A table of formation energy, minimum direct gap and mean nearest-neighbour distance for crystals of three elements

Here we look at 13 crystals of three elements. For each one, the table gives the formation energy, minimum direct gap and mean nearest-neighbour distance, calculated with vdW-DF-cx using SIESTA 5.4.2.

```
crystal      structure  formation energy (eV/atom)  minimum direct gap (eV)  mean nearest-neighbour distance (Å)
LiTaS3             R3c                     -1.2424                    0.787                                2.367
Ge2PbTe3          Immm                     -0.2051                    0.547                                3.010
AlBiO3            R-3c                     -2.2465                    2.578                                2.017
Li2ZnO2         P2_1/c                     -1.7486                    2.258                                1.927
ZrPtSi    half-Heusler                     -1.0257                    1.842                                2.641
TaNbO5            Cmcm                     -2.7070                    1.193                                1.908
GaCuS2            R-3m                     -0.4316                    1.379                                2.231
Li4AgCl5        I4/mmm                     -1.8703                    4.113                                2.549
ZrAl2Ru          F-43m                     -0.5203                    0.316                                2.744
Bi2SeO2         I4/mmm                     -1.0820                    1.320                                2.540
YInO3              R32                     -2.7258                    2.599                                2.191
OsSnSe          Pmn2_1                      0.0083                    0.806                                2.528
LaGaO3            R-3c                     -2.9303                    3.596                                2.072
```

Among these crystals, the mean nearest-neighbour distance is largest for Ge2PbTe3, where it reaches 3.010 Å. It is smallest for TaNbO5, at 1.908 Å. Comparing any two crystals in the table, the one with the larger mean nearest-neighbour distance will usually have the higher formation energy too. This is a general pattern rather than a rule without exceptions. We can see an exception when we compare Li4AgCl5 with GaCuS2. Li4AgCl5 has the larger mean nearest-neighbour distance (2.549 Å against 2.231 Å), and yet its formation energy of -1.8703 eV/atom is lower than the -0.4316 eV/atom of GaCuS2. It is instructive to compare Li4AgCl5 with OsSnSe. Their mean nearest-neighbour distance is almost the same (2.549 Å and 2.528 Å), yet the formation energy is -1.8703 eV/atom for Li4AgCl5 and 0.0083 eV/atom for OsSnSe.